Effective electron mass, effective hole mass, band gap and volume per atom for a set of crystals of space group R3

The data cover 11 crystals of space group R3. For each one the table gives the effective electron mass, effective hole mass, band gap and volume per atom. We calculated them with LDA, using CP2K.

```
crystal     electron mass (mₑ)  hole mass (mₑ)  band gap (eV)  volume per atom (Å³)
YBiI6                      1.9             1.2           2.61                 39.85
LaAsI6                     1.5             1.3           2.36                 39.62
Mg2TiGeO6                  1.3             1.6           3.34                  9.78
LaYI6                      1.2             0.6           2.55                 41.76
LaYScAlO6                  0.8             1.8           4.27                 11.95
Sc2SnPbO6                  0.7             2.6           2.22                 12.52
Al3InO6                    0.4             2.3           3.73                  9.24
YGa2InO6                   0.3             1.8           2.43                 11.33
MgZnGe2O6                  0.3             2.1           3.16                  9.58
MgZnGeSnO6                 0.3             2.1           2.51                 10.27
Al2GaInS6                  0.2             0.6           1.60                 18.02
```

The largest volume per atom belongs to LaYI6 (41.76 Å³). The smallest volume per atom belongs to Al3InO6 (9.24 Å³). In most cases, the effective hole mass is smaller where the volume per atom is larger. This is a tendency, not a rule. Compare Sc2SnPbO6 and Mg2TiGeO6. Sc2SnPbO6 has the larger volume per atom, 12.52 Å³ against 9.78 Å³. But its effective hole mass is larger, 2.6 mₑ against 1.6 mₑ. Mean volume per atom: 40.41 Å³ for the 3 crystals that contain iodine, 11.59 Å³ for the others.